**Longitudinal speed of sound, elastic constant C13, elastic constant C44 and Young's modulus of crystals of space group I4/mmm that contain carbon: calculated values**

Calculations with PET-OMat-S in UPET 0.3.1 gave the longitudinal speed of sound, elastic constant C13, elastic constant C44 and Young's modulus shown below for 14 crystals of space group I4/mmm that contain carbon.

| crystal | longitudinal speed of sound (km/s) | C13 (GPa) | C44 (GPa) | Young's modulus (GPa) |
|---|---|---|---|---|
| Nb2W2C3 | 6.583 | 128.07 | 130.7 | 401.88 |
| ZrNb2CN2 | 7.682 | 115.85 | 113.9 | 361.17 |
| Hf2WC3 | 6.042 | 103.49 | 156.9 | 435.08 |
| Ti4CN3 | 9.760 | 133.70 | 165.8 | 432.14 |
| LuFe2B2C | 5.902 | 86.77 | 55.5 | 215.57 |
| TiNb2CN2 | 8.055 | 107.15 | 106.3 | 367.13 |
| YNi2P2C | 6.406 | 107.72 | 48.9 | 151.62 |
| Ti2VCN2 | 9.563 | 130.83 | 145.9 | 426.37 |
| Ta2NbC3 | 6.688 | 141.66 | 138.4 | 441.28 |
| Ta2Nb2C3 | 6.478 | 142.54 | 121.7 | 366.88 |
| YAg2B2C | 4.920 | 80.45 | 19.4 | 74.52 |
| Hf4NbC5 | 6.378 | 104.47 | 157.8 | 424.95 |
| ZrV2C3 | 8.605 | 111.27 | 135.9 | 383.59 |
| Hf4CN2 | 5.314 | 114.02 | 115.0 | 305.57 |

Crystals with a higher elastic constant C44 mostly have a higher Young's modulus as well. The tendency does not hold for Hf4NbC5 and Ta2NbC3. Although Hf4NbC5 has the higher elastic constant C44, 157.8 GPa against 138.4 GPa, its Young's modulus of 424.95 GPa is lower than the 441.28 GPa of Ta2NbC3.

The comparison of Hf4CN2 with TiNb2CN2 gives another exception. The values of elastic constant C44 are 115.0 GPa for Hf4CN2 and 106.3 GPa for TiNb2CN2, and those of Young's modulus are 305.57 GPa and 367.13 GPa. The elastic constant C44 of Hf4CN2 is thus higher, while its Young's modulus is lower. The Young's modulus ranges from 74.52 GPa for YAg2B2C to 441.28 GPa for Ta2NbC3.

Caveat: these results do not establish that every crystal here can be made. Some exist only on paper.